Using r2SCAN in the unnamed plane-wave code, we computed the effective hole mass, density and electronic permittivity of 12 crystals that contain mercury. The table summarizes these results. The mean atomic mass is not a computed result. It follows directly from the chemical formula.

\begin{tabular}{lrrrrr}
\hline
crystal & structure & hole mass (mₑ) & mean atomic mass (u) & density (g/cm³) & electronic relative permittivity \\
\hline
Mg2ZnHgS4 & I-42m & 0.5 & 55 & 4.1 & 5.085 \\
Mg2ZnHgTe4 & I-42m & 0.3 & 103 & 5.2 & 7.082 \\
Be2CdHgS4 & P3m1 & 0.6 & 57 & 4.8 & 5.885 \\
CaMg2Hg3O6 & C2/m & 1.3 & 66 & 7.5 & 4.510 \\
Al3GaHg2Se4 & Cm & 0.6 & 87 & 5.2 & 6.219 \\
AlGaHgSe2 & C2/m & 0.5 & 91 & 5.4 & 6.359 \\
Ca2MgHg3O6 & C2/m & 1.3 & 67 & 7.0 & 4.188 \\
MgCd2HgS4 & I-42m & 0.5 & 72 & 4.8 & 5.498 \\
Mg2ZnHgTe3S & Cm & 0.4 & 91 & 5.1 & 6.738 \\
Mg2ZnHgTeS3 & Cm & 0.4 & 67 & 4.5 & 5.698 \\
Mg2ZnHgTe2S2 & Fmm2 & 0.3 & 79 & 4.8 & 6.290 \\
AlGa3Hg2Se4 & Cm & 0.4 & 95 & 5.7 & 6.624 \\
\hline
\end{tabular}

- The electronic permittivity reaches its maximum of 7.082 for Mg2ZnHgTe4. Its minimum, 4.188, belongs to Ca2MgHg3O6.
- In most cases, the crystals with a higher mean atomic mass also have a higher electronic permittivity.
- Ca2MgHg3O6 and Be2CdHgS4 form an exception. Ca2MgHg3O6 leads in mean atomic mass, with 67 u against 57 u. Its electronic permittivity is lower nonetheless, with 4.188 against 5.885.